Table of mean nearest-neighbour distances for crystals of space group P6/mmm

Listed below are 9 crystals of space group P6/mmm with their mean nearest-neighbour distances, as calculated with r2SCAN in the unnamed plane-wave code. The mean atomic mass listed for each crystal followed from its formula and was not computed.

| crystal | mean atomic mass (u) | mean nearest-neighbour distance (Å) |
|---|---|---|
| KAu2 | 144.3 | 2.9538 |
| SrAu5 | 178.7 | 2.8974 |
| RbSrAu10 | 178.6 | 2.8966 |
| RbAu5 | 178.4 | 2.8930 |
| IrSn | 155.5 | 2.7275 |
| SrCu5 | 67.6 | 2.5802 |
| NbSi2 | 49.7 | 2.5614 |
| SrB2 | 36.4 | 2.2475 |
| AgC6 | 25.7 | 1.7007 |

Crystals with a larger mean nearest-neighbour distance tended to have a higher mean atomic mass as well. Not every crystal followed this tendency. KAu2, with a mean nearest-neighbour distance of 2.9538 Å, had a larger mean nearest-neighbour distance than RbSrAu10 (2.8966 Å), yet its mean atomic mass of 144.3 u was lower than the 178.6 u of RbSrAu10. Of the crystals listed, KAu2 had the largest mean nearest-neighbour distance, 2.9538 Å, and AgC6 had the smallest mean nearest-neighbour distance, 1.7007 Å.